**Calculated density of states near the Fermi level and defect formation energy for point defects in crystals that contain nitrogen**

Calculated with r2SCAN in VASP 6.6.1, the density of states near the Fermi level and defect formation energy of 9 point defects in crystals that contain nitrogen are collected in the table below.

```
crystal,crystal structure,defect,DOS within 0.4 eV of the Fermi level (states/eV per atom),defect formation energy (eV)
Hf3CN2,Immm,"Hf vacancy (site 1 of 2), cell of 29 atoms",0.2,3.556
B3PN2,P3m1,"B vacancy (next to 3 N), cell of 23 atoms",0.2,3.292
TiNb7N8,Pmm2,"N vacancy (site 3 of 4), cell of 31 atoms",0.3,3.132
ZrTi3N4,Pm-3m,"N vacancy (next to 6 Ti), cell of 31 atoms",0.4,2.891
Ti2CN,R-3m,"C vacancy, cell of 27 atoms",0.3,1.252
ZrHfTiN3,P2/m,"Hf-on-Zr antisite, cell of 24 atoms",0.3,-0.111
RuWN,P4/nmm,"W vacancy, cell of 23 atoms",0.5,-1.203
Nb3CN2,Amm2,"N-on-C antisite, cell of 30 atoms",0.4,-2.304
TaW7N8,Pm,"W vacancy (site 1 of 7), cell of 31 atoms",0.4,-2.790
```

Defect formation energy ranges from -2.790 eV for the W vacancy in TaW7N8 to 3.556 eV for the Hf vacancy in Hf3CN2. The table shows a tendency for a higher density of states near the Fermi level to go along with a lower defect formation energy. Compared with the Hf-on-Zr antisite in ZrHfTiN3, the N vacancy in ZrTi3N4 has the higher density of states near the Fermi level (0.4 states/eV per atom against 0.3 states/eV per atom), yet its defect formation energy, at 2.891 eV against -0.111 eV, is higher. The W vacancy in RuWN and the W vacancy in TaW7N8 also run against the trend. With 0.5 states/eV per atom against 0.4 states/eV per atom, the W vacancy in RuWN has the higher density of states near the Fermi level, but its defect formation energy of -1.203 eV is higher than the -2.790 eV found for the W vacancy in TaW7N8.

Neutral defects are assumed throughout, and the energies are for exchange of atoms with the pure elements.